The table below gives lattice parameter c and density of states near the Fermi level for 7 crystals of space group Cmcm that contain hydrogen, calculated with PBEsol using GPAW.

```
crystal	c (Å)	DOS within 0.2 eV of the Fermi level (states/eV per atom)
MgHfH3	5.141	0.242
MgTiH3	4.877	0.335
MgSnH3	4.856	0.180
NiHS2	4.774	0.312
SnH4	4.470	0.149
GeH4	4.150	0.138
SiH4	3.938	0.126
```

- Across the table, a higher density of states near the Fermi level tends to go with a larger lattice parameter c.
- MgTiH3 and MgHfH3 are an example where the tendency fails: the density of states near the Fermi level of MgTiH3 is higher (0.335 states/eV per atom against 0.242 states/eV per atom), and still its lattice parameter c, 4.877 Å, is smaller than the 5.141 Å found for MgHfH3.
- Of the crystals listed, MgTiH3 has the highest density of states near the Fermi level (0.335 states/eV per atom) and SiH4 the lowest (0.126 states/eV per atom).
- Moving one element down a group of the periodic table while keeping the rest fixed gives SiH4 0.126 states/eV per atom, GeH4 0.138 states/eV per atom, SnH4 0.149 states/eV per atom. The density of states near the Fermi level grows at every step.